Band gap and density, calculated for crystals that contain oxygen

Below are 10 crystals that contain oxygen with their band gap and density. All values were calculated with r2SCAN using the unnamed plane-wave code.

| crystal | structure | band gap (eV) | density (g/cm³) |
|---|---|---|---|
| ThHfSi2O8 | I-4m2 | 5.22 | 6.79 |
| SrCaZrSnO6 | F-43m | 4.74 | 5.29 |
| ZrTiPb2O6 | Fm-3m | 2.75 | 8.16 |
| TaNb3Ga4O16 | I-42m | 2.23 | 5.67 |
| MgZn2O3 | Imm2 | 1.99 | 4.76 |
| BaCe2SnO6 | R3 | 1.56 | 6.06 |
| ThSO | P4/nmm | 1.53 | 8.68 |
| Cs2CuAuO2 | C2/m | 1.35 | 5.49 |
| La3MgO | Pm-3m | 0.00 | 5.64 |
| YWO4 | Cmmm | 0.00 | 7.18 |

The highest density belongs to ThSO and the lowest density to MgZn2O3. The density does not follow the band gap in any clear way here. BaCe2SnO6 (1.56 eV) and ThSO (1.53 eV) differ little in band gap. Their density, however, is 6.06 g/cm³ and 8.68 g/cm³ respectively.